Using WC in SIESTA 5.4.2, we calculated the maximum atomic spin moment and maximum gap near the Fermi level of 6 point defects in crystals that contain oxygen, and the results are listed below. Before these calculations, the crystal structures were relaxed with r2SCAN.

```
crystal	crystal structure	defect	max. spin moment of an atom (μB)	max. gap near the Fermi level (eV)
LaOF	R-3m	La vacancy, cell of 23 atoms	0.7	4.286
K6Si2O7	P2_1/c	K vacancy (site 1 of 3), cell of 29 atoms	0.1	3.855
YAlO3	R32	Zr-doped, cell of 40 atoms	0.5	3.471
Zr3GeO8	I-42m	Ta-doped, cell of 24 atoms	0.6	3.462
Al2O3	R3m	Pb-doped, cell of 35 atoms	0.2	2.131
WSnO5	C2	Al-doped, cell of 28 atoms	0.7	2.057
```

There is no obvious link between maximum gap near the Fermi level and maximum atomic spin moment among these crystals. At the top end of the maximum gap near the Fermi level range sits the La vacancy in LaOF with 4.286 eV, and at the bottom end sits Al-doped WSnO5 with 2.057 eV.